For 10 crystals of four elements, the minimum direct gaps given below were calculated with B3LYP using VASP. The crystal structures were relaxed beforehand with LDA. Unlike the other quantities, the mean atomic mass is taken from the formula rather than calculated.

| crystal | structure | minimum direct gap (eV) | mean atomic mass (u) |
|---|---|---|---|
| BaCaTi2O6 | Fm-3m | 3.7 | 36.91 |
| Ba2ZrTiO6 | P4/mmm | 3.7 | 50.97 |
| BaTi2PbO6 | Fm-3m | 3.7 | 53.63 |
| Mg2Cd2SeS3 | Pmm2 | 3.2 | 56.07 |
| Zn2Cd2SeS3 | Pmm2 | 2.7 | 66.34 |
| Mg2CdHg2S5 | I-4m2 | 2.3 | 72.25 |
| Cs4WTeO6 | P3 | 3.9 | 78.26 |
| Mg3Cd4HgSe8 | Pm | 2.3 | 84.68 |
| CsBa2PI2 | P-6m2 | 2.4 | 115.39 |
| Mg2CdHg2Te5 | I-4m2 | 1.6 | 120.02 |

In most cases the mean atomic mass is lower where the minimum direct gap is larger. Although the minimum direct gap of Cs4WTeO6 is larger than that of Mg2Cd2SeS3 (3.9 eV against 3.2 eV), its mean atomic mass is higher (78.26 u against 56.07 u). Mg2CdHg2Te5 has the smallest minimum direct gap (1.6 eV), and Cs4WTeO6 the largest (3.9 eV). Averaged over the 4 crystals that contain oxygen, the minimum direct gap is 3.8 eV, compared with 2.4 eV for the rest.